Calculated distance to the site's neighbours and change in volume per atom for point defects in crystals that contain nitrogen

The table below lists the distance to the site's neighbours and change in volume per atom of 9 point defects in crystals that contain nitrogen, calculated with GFN1-xTB in tblite.

| crystal | crystal structure | defect | mean distance to neighbours (Å) | change in volume (%) |
|---|---|---|---|---|
| V2CN | P4/mmm | 12.5% B | 2.08 | 0.213 |
| B4AsN3 | Pmm2 | 6.25% Ge | 2.12 | 6.076 |
| VN | NiAs type | 25% O | 2.05 | 2.554 |
| B3PN2 | P3m1 | 5.56% O | 1.77 | 1.080 |
| ScIn5N6 | R3 | S-doped, cell of 24 atoms | 2.45 | 4.002 |
| B2PN | Cm | S-doped, cell of 24 atoms | 1.98 | 6.916 |
| BN | P-6m2 | Si-doped, cell of 36 atoms | 1.72 | -0.845 |
| Ti2CN | C2/m | 12.5% O | 2.18 | 0.502 |
| TiN | rock salt | Y-doped, cell of 32 atoms | 2.22 | -0.410 |

S-doped ScIn5N6 came out with the largest distance to the site's neighbours, 2.45 Å, while Si-doped BN had the smallest distance to the site's neighbours, 1.72 Å. No clear trend linked the distance to the site's neighbours to the change in volume per atom in this set of crystals.